Results: Poisson's ratio and Debye temperature of crystals that contain tin

The values of Poisson's ratio and Debye temperature shown here for 10 crystals that contain tin come from PET-OMat-S calculations carried out in UPET.

```
crystal       structure  Poisson's ratio  elastic Debye temperature (K)
Si3Ge2SnC2         P3m1           0.2455                            460
Si3Ge3Sn2C2          Cm           0.2516                            399
Si5Ge6Sn             Cm           0.2139                            387
TiMo2SnS8          C2/m           0.2337                            299
Si3GeSn2           Imm2           0.2870                            293
Co2Sn3Pb           Fmm2           0.2767                            264
SiGe3Sn6             Pm           0.2413                            237
NiAuSn           I4/mmm           0.3777                            197
In2CoAuSn6           C2           0.3225                            183
CaSn3        Cu3Au type           0.3609                            164
```

In this set, Si5Ge6Sn has the lowest Poisson's ratio, at 0.2139, and NiAuSn the highest Poisson's ratio, at 0.3777. Broadly speaking, crystals whose Poisson's ratio is higher mostly have a lower Debye temperature.

One exception is Si3Ge2SnC2 against Si5Ge6Sn: Si3Ge2SnC2 has the higher Poisson's ratio (0.2455 against 0.2139), yet its Debye temperature is higher, at 460 K compared with 387 K. Averaged over the 5 entries that contain germanium, the Poisson's ratio comes to 0.2479, against 0.3143 for the remaining crystals. Calculations of this kind do not show whether all of these crystals can be made, and some of them exist only on paper.